## Crystals that contain tantalum: elastic constant C13, bulk modulus, Poisson's ratio and elastic constant C33

UPET 0.3.1 calculations with PET-OMat-S gave the elastic constant C13, bulk modulus, Poisson's ratio and elastic constant C33 of the 21 crystals that contain tantalum set out in the table.

```
crystal     structure  C13 (GPa)  bulk modulus (GPa)  Poisson's ratio  C33 (GPa)
Zr2TaWN2         P4mm      100.5               136.0           0.3196      108.1
Ba2TaMnO6      P4/mmm       78.0               123.7           0.2287      137.4
LaZrTaO6         P312       87.3               132.3           0.3212      143.8
TaVGe2           R-3m      128.7               140.4           0.3648      170.5
MgTaPt2        P4/mmm      113.5               153.4           0.2773      220.7
Sr2TaFeO6      P4/mmm       81.9               151.8           0.2487      243.7
Ta6NiGe2        P-62m      151.9               194.1           0.3154      253.6
Ta7Cu6           R-3m      122.7               181.2           0.3307      277.8
Ta2NiRuSi2       R-3m      129.2               159.8           0.3571      284.8
TaVN2            P3m1      196.9               221.9           0.4264      322.2
TaAlCoIr         P4mm      167.7               214.8           0.3094      324.3
TaVMoP3          P3m1      139.3               186.9           0.2312      406.8
TaRe2       CdI2 type      194.5               284.6           0.3147      431.9
TaP           WC type      135.8               197.4           0.2381      439.3
TaWMoC2           R3m      211.6               279.8           0.3130      439.8
TaNb3C4          R-3m      208.2               292.5           0.2682      460.8
TaNb2C3         P-3m1      207.3               294.0           0.2634      468.7
TaW7            P-4m2      150.6               273.3           0.3125      508.5
TiTaNbC3         I4mm      130.1               281.3           0.2386      575.3
ZrTaC2         P4/mmm      114.7               266.3           0.2157      581.6
Ta3NbV2N6         P-6      161.7               294.3           0.2788      614.2
```

There is a general tendency in the table for a higher bulk modulus to go with a higher elastic constant C33, although it does not hold for every pair. Compare TaRe2 and ZrTaC2. Although TaRe2 has the higher bulk modulus (284.6 GPa, with 266.3 GPa for ZrTaC2), its elastic constant C33 is lower, at 431.9 GPa against 581.6 GPa. Bulk modulus runs from 123.7 GPa for Ba2TaMnO6 up to 294.3 GPa for Ta3NbV2N6.